Crystals that contain oxygen: band gaps

The band gaps given here for 8 crystals that contain oxygen are computed values. They come from LDA calculations carried out with GPAW. All calculations start from structures that PBE had already relaxed. The mean atomic mass is derived from the formula of each crystal. It is not an output of the calculations.

| crystal | structure | band gap (eV) | mean atomic mass (u) |
|---|---|---|---|
| HfGe2SnO6 | P4/mmm | 1.4 | 53.8 |
| Si2SnCO8 | C2 | 2.8 | 26.2 |
| ZrHfTa2O8 | P-4m2 | 0.0 | 63.3 |
| LuGaAg2O4 | C2/m | 0.9 | 65.6 |
| SnSiO4 | P2 | 2.5 | 35.1 |
| Li2NbAsO6 | R3 | 2.7 | 27.8 |
| ZnIn2SiO6 | R-3 | 1.5 | 41.9 |
| Al3GaO6 | Pm | 3.1 | 24.7 |

The band gap of Al3GaO6 is the largest in this set, at 3.1 eV. At the other end, ZrHfTa2O8 has a band gap of 0.0 eV. Crystals with a higher mean atomic mass tend to have a smaller band gap. The trend is not strict. LuGaAg2O4 and ZrHfTa2O8 run against this trend. LuGaAg2O4 has the higher mean atomic mass (65.6 u against 63.3 u). Yet its band gap is larger, at 0.9 eV against 0.0 eV.